Maximum atomic spin moment and gap between filled and empty levels in a set of point defects in crystals that contain sulfur

This table collects calculated maximum atomic spin moment and gap between filled and empty levels for 11 point defects in crystals that contain sulfur, obtained with HSEsol in VASP. The crystal structures had been relaxed with PBEsol before these calculations.

\begin{tabular}{lrrrr}
\hline
crystal & crystal structure & defect & max. spin moment of an atom (μB) & gap between filled and empty levels (eV) \\
\hline
Y2Nb2SeSN4 & P-6m2 & 25\% C & 0.314 & 0.398 \\
Sb2S2IBr & – & 16.7\% Se, sheet & 0.347 & 0.620 \\
Ge2SeS & – & In-doped, sheet, cell of 32 atoms & 0.260 & 0.154 \\
Rb2GeS3 & C2/m & 16.7\% Br & 0.250 & 0.919 \\
LiAlS2 & P3m1 & Al vacancy, cell of 35 atoms & 0.349 & 1.413 \\
W2Se3S & – & 25\% As, sheet & 0.155 & 0.512 \\
ZnIn2S4 & I4\_1/amd & Li-doped, cell of 28 atoms & 0.092 & 0.000 \\
NaCrS2 & R-3m & Cl-doped, −3\% biaxial strain in the (0001) plane, cell of 28 atoms & 3.270 & 0.000 \\
Pt3Se5S & – & P-doped, sheet, cell of 36 atoms & 0.225 & 0.957 \\
ZnCdSeS & P3m1 & Cd-on-S antisite, cell of 36 atoms & 0.193 & 0.000 \\
Li3BiS3 & R3c & 25\% Pb & 0.192 & 0.427 \\
\hline
\end{tabular}

For these crystals, knowing the gap between filled and empty levels says little about the maximum atomic spin moment.